**Computed volume per atom and density for a set of crystals of space group Pmm2 that contain nickel**

For 19 crystals of space group Pmm2 that contain nickel, the volume per atom and density were calculated with PET-OMat-S, using UPET 0.3.1. The table collects the results.

```
crystal       volume per atom (Å³)  density (g/cm³)
NiAg3                       16.012              9.9
Co2Ni3Pd2Pt                 12.682             11.5
In2Ni6BiSb                  16.257              9.3
CoNiCu2                     11.284              9.0
Ni6PdPt                     12.074             11.2
MnCrNi2As2                  13.306              7.8
In2Ni6CuAu3                 16.130             10.6
Fe3Ni5                      11.108              8.6
Mn2CoNi                     10.595              8.9
Co2NiPtSi4                  12.281              8.2
Al4NiCu2Rh                  13.042              6.3
Co5Ni3Si2Ge2                11.234              8.3
Fe2Co2Ni7Pt                 11.390             10.2
FeNi                        11.244              8.5
CoNiPd2                     13.243             10.4
AlCd3Ni3As                  16.219              7.9
Ni3Cu3Sn2                   13.575              9.2
Co4Ni3Cu5                   11.217              9.0
NiPdS2                      17.538              5.4
```

NiPdS2 has the largest volume per atom in the table, 17.538 Å³, and Mn2CoNi has the smallest, at 10.595 Å³. For these crystals, the density and the volume per atom appear unrelated. Mean atomic mass in u, divided by volume per atom in Å³, times 1.6605, gives the density in g/cm³.